So far I have finished 17 crystals of space group R3m. The table shows their density of states near the Fermi level and volume per atom, all calculated with PBE in VASP 6.6.1. Calculations of this kind do not show whether all of these crystals can be made, and some of them exist only on paper.

<table>
<tr><th>crystal</th><th>DOS within 0.2 eV of the Fermi level (states/eV per atom)</th><th>volume per atom (Å³)</th></tr>
<tr><td>Ta4Si3</td><td>0.595</td><td>17.5</td></tr>
<tr><td>Ti2Ta2NbSi5</td><td>0.583</td><td>16.8</td></tr>
<tr><td>TaNb2WSi4</td><td>0.508</td><td>16.8</td></tr>
<tr><td>AgRuSO</td><td>0.500</td><td>14.6</td></tr>
<tr><td>WMoC</td><td>0.498</td><td>12.5</td></tr>
<tr><td>Al2NiAg</td><td>0.496</td><td>15.1</td></tr>
<tr><td>Hf2Ti2MoN5</td><td>0.442</td><td>10.6</td></tr>
<tr><td>ZrMoCN</td><td>0.389</td><td>11.4</td></tr>
<tr><td>ZrVWC2</td><td>0.342</td><td>12.3</td></tr>
<tr><td>AlCu3Ag</td><td>0.304</td><td>14.0</td></tr>
<tr><td>SnC4</td><td>0.298</td><td>9.5</td></tr>
<tr><td>Li4CdPdPb2</td><td>0.286</td><td>19.2</td></tr>
<tr><td>ZrHf4C4O</td><td>0.280</td><td>12.6</td></tr>
<tr><td>Hg2AsF</td><td>0.237</td><td>26.8</td></tr>
<tr><td>InB3P4</td><td>0.203</td><td>15.2</td></tr>
<tr><td>InBAsN</td><td>0.043</td><td>15.3</td></tr>
<tr><td>B2AsN</td><td>0.039</td><td>9.9</td></tr>
</table>

Knowing the volume per atom of a crystal here tells me little about its density of states near the Fermi level. I split the table: the mean volume per atom is 11.7 Å³ for the 5 crystals that contain carbon and 16.0 Å³ for the remaining ones. I compared Al2NiAg and InBAsN, whose volume per atom is almost the same at 15.1 Å³ and 15.3 Å³. Their density of states near the Fermi level, however, is clearly different, 0.496 states/eV per atom for the first and 0.043 states/eV per atom for the second.